## Crystals that contain cobalt: calculated maximum atomic spin moments

The following values of maximum atomic spin moments were obtained from LDA calculations in VASP for 8 crystals that contain cobalt. The crystal structures had been relaxed with PBE before these calculations. Unlike the other columns, the mean atomic mass is not calculated but taken from the formula. Whether all of these crystals can actually be made is not settled by calculations of this kind, and some exist only on paper.

| crystal | mean atomic mass (u) | max. spin moment of an atom (μB) |
|---|---|---|
| CoPO4 (P3_121) | 25.7 | 2.862 |
| Fe3Co4Ni2Si3 (P-3m1) | 50.4 | 2.630 |
| CoMo (P4/mmm) | 77.4 | 1.731 |
| In6Co2CuAu3 (P2/m) | 121.8 | 0.000 |
| LaCoSi (P4/nmm) | 75.3 | 0.316 |
| K3Co2Cl7 (I4/mmm) | 40.3 | 2.255 |
| Co2NiRhP2 (P-62m) | 56.9 | 0.085 |
| Fe2CoNi (Amm2) | 57.3 | 2.549 |

The maximum atomic spin moment broadly runs against the mean atomic mass: where the mean atomic mass is higher, the maximum atomic spin moment is mostly smaller. One exception concerns CoMo and Co2NiRhP2. The mean atomic mass is higher for CoMo (77.4 u) than for Co2NiRhP2 (56.9 u), while the maximum atomic spin moment of CoMo, at 1.731 μB, is larger than that of Co2NiRhP2, at 0.085 μB.

For Co2NiRhP2 and Fe2CoNi, the mean atomic mass is nearly equal (56.9 u and 57.3 u), while the maximum atomic spin moment differs markedly (0.085 μB and 2.549 μB). Of all crystals listed, CoPO4 has the largest maximum atomic spin moment (2.862 μB), while In6Co2CuAu3 has the smallest (0.000 μB).